The table below lists the density, formation energy, band gap and lattice parameter a of 6 crystals of space group I4mm that contain oxygen, calculated with PBE in CP2K.

\begin{tabular}{lrrrr}
\hline
crystal & density (g/cm³) & formation energy (eV/atom) & band gap (eV) & a (Å) \\
\hline
LaInPdO4 & 7.2 & -1.643 & 0.0 & 4.006 \\
IrWO5 & 6.3 & -1.269 & 0.0 & 5.266 \\
NbMoO5 & 3.4 & -2.111 & 0.0 & 5.269 \\
MgTi2PbO6 & 5.1 & -2.517 & 2.2 & 5.381 \\
CaTi2PbO6 & 5.4 & -2.715 & 2.1 & 5.406 \\
SrTi2PbO6 & 6.3 & -2.733 & 2.0 & 5.556 \\
\hline
\end{tabular}

A larger band gap tends to go with a larger lattice parameter a, although the relation is not strict. Against this tendency, the lattice parameter a of MgTi2PbO6 is smaller than that of SrTi2PbO6, 5.381 Å as opposed to 5.556 Å, even though MgTi2PbO6 has the larger band gap of the two (2.2 eV as opposed to 2.0 eV). For the 3 crystals that contain lead, the mean band gap comes to 2.1 eV, whereas the other crystals average 0.0 eV.

With PBE, calculated volumes tend to be slightly too large, which makes densities slightly too low.